### Table of maximum zone-centre phonon frequency without LO shift, Debye temperature, elastic constant C11 and minimum optical phonon frequency for crystals that contain bismuth

For 10 crystals that contain bismuth, maximum zone-centre phonon frequency without LO shift, Debye temperature, elastic constant C11 and minimum optical phonon frequency were calculated with PET-OMat-S in UPET 0.3.1 and are tabulated below.

| crystal | structure | max. phonon at Γ, no LO shift (cm⁻¹) | elastic Debye temperature (K) | C11 (GPa) | min. optical phonon at Γ (cm⁻¹) |
|---|---|---|---|---|---|
| K3TaBi2O9 | P4/mmm | 672.1 | 471.70 | 271.6 | −214 |
| CdBi2O6 | P-31m | 533.6 | 285.82 | 181.9 | 66 |
| Ca6SnBiN2 | Fm-3m | 372.9 | 363.80 | 104.8 | 79 |
| In5Ni2Ag2Bi | P3m1 | 164.8 | 157.77 | 87.7 | 35 |
| LiBeBi | P4/nmm | 437.4 | 193.33 | 77.7 | 23 |
| AlIn3BiAs3 | R3m | 270.5 | 195.24 | 70.4 | 14 |
| Ga2In2BiAs3 | P3m1 | 219.7 | 190.28 | 61.0 | 21 |
| SrMnBiAs | I4/mmm | 194.6 | 193.14 | 57.5 | 35 |
| KMgBi | P4/nmm | 233.5 | 167.46 | 42.7 | 51 |
| K5Sr2Bi3 | I4/mmm | 121.0 | 140.38 | 25.5 | 27 |

Crystals whose maximum zone-centre phonon frequency without LO shift is higher tend to have a higher Debye temperature as well. An exception: KMgBi has the higher maximum zone-centre phonon frequency without LO shift (233.5 cm⁻¹ against 194.6 cm⁻¹ for SrMnBiAs) but a lower Debye temperature (167.46 K against 193.14 K).

The table reports imaginary frequencies as negative numbers. Where they occur, the structure is not stable in this form.